### Calculated defect formation energy, gap between filled and empty levels and maximum shift of a host atom of point defects in crystals that contain cadmium

We report the defect formation energy, gap between filled and empty levels and maximum shift of a host atom of 11 point defects in crystals that contain cadmium. Every value results from a calculation with PBEsol in VASP.

```json
[
  {"crystal": "ZnCd2HgTe4", "crystal structure": "P3m1", "defect": "Hg-on-Cd antisite (site 2 of 2), cell of 32 atoms", "defect formation energy (eV)": 0.5, "gap between filled and empty levels (eV)": 0.1, "max. shift of a host atom (Å)": 0.02},
  {"crystal": "CsCdCl3", "crystal structure": "cubic perovskite", "defect": "Cs vacancy, cell of 39 atoms", "defect formation energy (eV)": 5.4, "gap between filled and empty levels (eV)": 0.0, "max. shift of a host atom (Å)": 0.11},
  {"crystal": "CdAs2O6", "crystal structure": "P-31m", "defect": "O vacancy, cell of 26 atoms", "defect formation energy (eV)": 3.7, "gap between filled and empty levels (eV)": 1.3, "max. shift of a host atom (Å)": 0.15},
  {"crystal": "CdHgS2", "crystal structure": "Cm", "defect": "Hg interstitial, −2.4% biaxial strain in the (10-10) plane, cell of 33 atoms", "defect formation energy (eV)": 1.8, "gap between filled and empty levels (eV)": 0.6, "max. shift of a host atom (Å)": 0.27},
  {"crystal": "Ga2Cd3O6", "crystal structure": "R3m", "defect": "O vacancy (site 2 of 6), cell of 32 atoms", "defect formation energy (eV)": 1.7, "gap between filled and empty levels (eV)": 0.5, "max. shift of a host atom (Å)": 0.30},
  {"crystal": "ZnCdGe2O6", "crystal structure": "R3", "defect": "Cd interstitial, cell of 41 atoms", "defect formation energy (eV)": 4.2, "gap between filled and empty levels (eV)": 0.6, "max. shift of a host atom (Å)": 0.43},
  {"crystal": "CdAs2", "crystal structure": "I4_122", "defect": "H interstitial, cell of 25 atoms", "defect formation energy (eV)": 0.9, "gap between filled and empty levels (eV)": 0.0, "max. shift of a host atom (Å)": 0.56},
  {"crystal": "MgCdTe2", "crystal structure": "R3m", "defect": "Cd-on-Te antisite (next to 3 Cd and 1 Mg), −2% biaxial strain in the (0001) plane, cell of 28 atoms", "defect formation energy (eV)": 3.3, "gap between filled and empty levels (eV)": 0.2, "max. shift of a host atom (Å)": 0.82},
  {"crystal": "Cd4Te2SeS", "crystal structure": "R3m", "defect": "Se vacancy, cell of 31 atoms", "defect formation energy (eV)": 2.7, "gap between filled and empty levels (eV)": 0.3, "max. shift of a host atom (Å)": 0.98},
  {"crystal": "Mg5ZnCdSe7", "crystal structure": "Imm2", "defect": "Se vacancy (site 2 of 7), cell of 27 atoms", "defect formation energy (eV)": 2.6, "gap between filled and empty levels (eV)": 0.8, "max. shift of a host atom (Å)": 1.12},
  {"crystal": "CdHgTeSe", "crystal structure": "R3m", "defect": "Te vacancy, cell of 27 atoms", "defect formation energy (eV)": 1.7, "gap between filled and empty levels (eV)": 0.4, "max. shift of a host atom (Å)": 3.02}
]
```

In this set, the maximum shift of a host atom does not follow the gap between filled and empty levels in any evident way. The defects carry no charge, and we compute their energies with the pure elements as the reservoir for exchanged atoms.